### Lattice parameter a and maximum zone-centre phonon frequency without LO shift computed for crystals with the rock-salt structure

For 16 crystals with the rock-salt structure, lattice parameter a and maximum zone-centre phonon frequency without LO shift were computed at the SevenNet-0 level with SevenNet 0.13.0, as listed below.

```
crystal   a (Å)  max. phonon at Γ, no LO shift (cm⁻¹)
LaBi     6.6477                                    83
NaI      6.5131                                    96
InBi     6.3257                                    57
InSb     6.1343                                    49
NaBr     6.0327                                   119
YSe      5.7807                                   178
GdS      5.6040                                   208
YS       5.5411                                   228
InP      5.5317                                    98
ScP      5.3217                                   254
LaN      5.3064                                    86
LaO      5.1634                                   219
NdO      5.0514                                   278
CdO      4.7837                                   238
ZrN      4.6158                                   334
CoO      4.2864                                   183
```

Of all entries, LaBi reaches the largest lattice parameter a (6.6477 Å), while CoO has the smallest (4.2864 Å). As a rule, the entries with higher maximum zone-centre phonon frequencies without LO shift show smaller lattice parameters a.

Compare ScP with CoO: maximum zone-centre phonon frequency without LO shift 254 cm⁻¹ and 183 cm⁻¹, lattice parameter a 5.3217 Å and 4.2864 Å. Here the higher maximum zone-centre phonon frequency without LO shift comes with the larger lattice parameter a. YSe is another exception. Its maximum zone-centre phonon frequency without LO shift is higher than that of LaN (178 cm⁻¹ against 86 cm⁻¹), yet its lattice parameter a is larger than that of LaN (5.7807 Å against 5.3064 Å). The 4 crystals that contain oxygen have a mean lattice parameter a of 4.8212 Å, the others one of 5.7796 Å.